Listed below are 16 crystals that contain rubidium together with their minimum direct gap and mean nearest-neighbour distance. Each value comes from a calculation with PBE+D3(BJ) in CP2K.

```
crystal           structure  minimum direct gap (eV)  mean nearest-neighbour distance (Å)
RbMgF3     cubic perovskite                    7.300                               2.2196
Cs5RbF6               P-3m1                    5.664                               2.9861
RbLuSe2                R-3m                    2.598                               2.9687
RbLaS2                 R-3m                    2.682                               3.0178
Rb2ClF               P4/mmm                    4.672                               3.1452
RbAgI2                P-3m1                    2.230                               3.2259
Cs5RbI6               P-3m1                    3.905                               3.8165
RbAgCl2               P-3m1                    2.521                               2.9265
RbBr              rock salt                    4.249                               3.4565
Rb3Na2Br5            I4/mmm                    3.744                               3.1741
Cs5RbCl6              P-3m1                    4.897                               3.4546
Rb2S           antifluorite                    2.458                               3.3467
RbLaAsCl                R3m                    1.836                               3.1058
RbCl              CsCl type                    5.039                               3.4051
Rb3Sb                 Fm-3m                    0.786                               3.8056
RbCl               P6_3/mmc                    4.563                               3.2415
```

There is no clear connection between the minimum direct gap and the mean nearest-neighbour distance of these crystals. The mean nearest-neighbour distance ranges from 2.2196 Å for RbMgF3 to 3.8165 Å for Cs5RbI6.